In this exercise we look at 6 point defects in crystals that contain nickel. Their maximum atomic spin moment and gap between filled and empty levels were calculated with PBE, using CP2K, and are listed in the table. The crystal structures were relaxed beforehand with r2SCAN, a different method from the one used for these values.

| crystal | crystal structure | defect | max. spin moment of an atom (μB) | gap between filled and empty levels (eV) |
|---|---|---|---|---|
| RbNiCl3 | P6_3/mmc | Cl vacancy, cell of 29 atoms | 1.4 | 0.3 |
| Zn2Ni3O8 | P6_3mc | Ni-on-Zn antisite (6-fold site), cell of 26 atoms | 1.2 | 0.1 |
| MnNiO3 | R-3 | O interstitial, cell of 41 atoms | 2.7 | 0.9 |
| Sr2NiMoO6 | I4/m | 16.7% N | 0.9 | 0.0 |
| Ga2NiS4 | – | Ni vacancy, sheet, cell of 27 atoms | 0.9 | 0.0 |
| Hf2NiPtGe2 | P-4m2 | Pt-on-Hf antisite, cell of 24 atoms | 0.0 | 0.0 |

A larger maximum atomic spin moment mostly goes with a larger gap between filled and empty levels in this table.